For 15 crystals of three elements, mean nearest-neighbour distance and formation energy were calculated with PBEsol+D3, using SIESTA. The results are tabulated below. Mean atomic mass is not a calculated result. It follows from the formula.

```
crystal    structure  mean nearest-neighbour distance (Å)  formation energy (eV/atom)  mean atomic mass (u)
Ga5Sb4P         Imm2                                 2.54                      -0.154                    87
Sb4Te3Se3       C2/m                                 2.89                      -0.190                   111
Bi2Te2Se        R-3m                                 3.06                      -0.312                   150
Ga3AlAs4       P-4m2                                 2.46                      -0.354                    67
Zn3Te2S        I-4m2                                 2.47                      -0.403                    81
LiIO4         I4_1/a                                 1.91                      -0.627                    33
Zn5Se2S3         R3m                                 2.35                      -0.692                    58
MgCdSe2        I-42d                                 2.58                      -0.899                    74
K6I3N          Fm-3m                                 2.97                      -1.029                    63
ZnCd3O4        P-43m                                 2.06                      -1.168                    58
Mg5ZnS6         Cmmm                                 2.56                      -1.551                    32
Rb2SnBr6       Fm-3m                                 2.89                      -1.638                    85
MgSnO2          P4mm                                 2.07                      -1.842                    44
AlAgO2      P6_3/mmc                                 1.96                      -2.187                    42
Cs2SiF6        Fm-3m                                 2.02                      -3.399                    45
```

The largest mean nearest-neighbour distance in the table belongs to Bi2Te2Se (3.06 Å), the smallest to LiIO4 (1.91 Å). A larger mean nearest-neighbour distance generally goes with a higher mean atomic mass, though not in every case. Mg5ZnS6 and ZnCd3O4 break the pattern. Mean nearest-neighbour distance: 2.56 Å for Mg5ZnS6, 2.06 Å for ZnCd3O4. Mean atomic mass: 32 u for Mg5ZnS6, 58 u for ZnCd3O4, so the mean atomic mass of Mg5ZnS6 is lower. K6I3N is also an exception: it has the larger mean nearest-neighbour distance (2.97 Å against 2.54 Å for Ga5Sb4P), yet its mean atomic mass is lower, at 63 u against 87 u. With mean nearest-neighbour distance of 2.54 Å and 2.56 Å, Ga5Sb4P and Mg5ZnS6 are near twins in that respect. In mean atomic mass they differ: 87 u and 32 u.